# How crystals that contain antimony compare in estimated Vickers hardness, maximum zone-centre phonon frequency without LO shift and Debye temperature

For 8 crystals that contain antimony, we calculate the estimated Vickers hardness, maximum zone-centre phonon frequency without LO shift and Debye temperature with SevenNet-0, running the calculations in SevenNet, and collect the results in the table below.

| crystal | structure | estimated Vickers hardness (GPa) | max. phonon at Γ, no LO shift (cm⁻¹) | elastic Debye temperature (K) |
|---|---|---|---|---|
| Ga5InSb3As3 | Cm | 2.75 | 204 | 204.92 |
| In2SbP | P-4m2 | 1.92 | 260 | 168.61 |
| In3SbAsP | Cm | 2.25 | 276 | 181.44 |
| AlGaInSb3 | P3m1 | 2.11 | 276 | 176.75 |
| Ga6SbAsP4 | Cm | 4.20 | 335 | 291.71 |
| AlIn3Sb2P2 | Cm | 2.47 | 375 | 200.66 |
| Al3SbAsP | Cm | 4.21 | 377 | 324.16 |
| AlB5Sb6 | Cm | 4.89 | 525 | 295.51 |

Where the Debye temperature is higher, the estimated Vickers hardness tends to be higher too. With a Debye temperature of 324.16 K, Al3SbAsP outranks AlB5Sb6 at 295.51 K. Its estimated Vickers hardness, however, comes out lower: 4.21 GPa for Al3SbAsP against 4.89 GPa for AlB5Sb6. On average, the estimated Vickers hardness comes to 2.30 GPa for the 5 crystals that contain indium and to 4.43 GPa for the rest.